This table covers 6 sheets that contain tellurium. The minimum direct gap and electron affinity shown for each were computed with rSCAN, and the runs were done in VASP 6.6.1. Structure relaxation had been done separately, with PBE+D3(BJ).

| crystal | form | minimum direct gap (eV) | electron affinity (eV) |
|---|---|---|---|
| Sb2Te3 | 2 layers | 0.506 | 4.22 |
| Bi4Te2Se3S | 2 layers | 0.627 | 4.86 |
| Bi2Te2Se | parallel, Te over Se | 0.711 | 4.57 |
| Bi2Te3 | parallel, Te over Bi | 0.943 | 4.29 |
| CuTeBr | 2 layers | 1.153 | 4.29 |
| BiSbTe2Se | single layer | 1.288 | 4.32 |

Across the table, the minimum direct gap does not follow the electron affinity in any obvious way. Crystals that contain selenium, 3 in this table, average 4.58 eV in electron affinity, while the others average 4.27 eV.